Calculated values only: volume per atom and maximum zone-centre phonon frequency without LO shift of 14 crystals of space group C2/m, obtained with the unnamed plane-wave code at the PBEsol level.

| crystal | volume per atom (Å³) | max. phonon at Γ, no LO shift (cm⁻¹) |
|---|---|---|
| BaSe3 | 28.1 | 170.01 |
| GaInSe3 | 24.4 | 226.10 |
| In5Ag2 | 22.2 | 126.73 |
| Ba6NO3F2 | 21.1 | 330.41 |
| Si | 20.8 | 532.36 |
| Cu2AuSn3 | 19.7 | 229.00 |
| BaSrRh4Ge4 | 19.4 | 263.26 |
| In3Cu2 | 18.9 | 187.37 |
| TaCd2N3 | 12.4 | 663.10 |
| Ti6C5 | 10.8 | 720.04 |
| Sc6BN7 | 10.5 | 708.22 |
| Zr3Ti4N7 | 10.4 | 631.81 |
| LiGaCo2O4 | 9.4 | 543.36 |
| Co2NF | 9.0 | 546.85 |

Between Co2NF (9.0 Å³) and BaSe3 (28.1 Å³) lies the whole spread of volume per atom in this table. Broadly, where the maximum zone-centre phonon frequency without LO shift is higher, the volume per atom is smaller. Not every pair fits. Ba6NO3F2 has 330.41 cm⁻¹ for the maximum zone-centre phonon frequency without LO shift and In3Cu2 has 187.37 cm⁻¹, but the volume per atom of Ba6NO3F2 (21.1 Å³) is larger than that of In3Cu2 (18.9 Å³). Likewise for Ti6C5 against Co2NF: the maximum zone-centre phonon frequency without LO shift of Ti6C5 is higher, 720.04 cm⁻¹ against 546.85 cm⁻¹, yet its volume per atom is larger, 10.8 Å³ against 9.0 Å³. Averaged over the 3 crystals that contain barium, the volume per atom is 22.9 Å³, against 15.3 Å³ for the rest.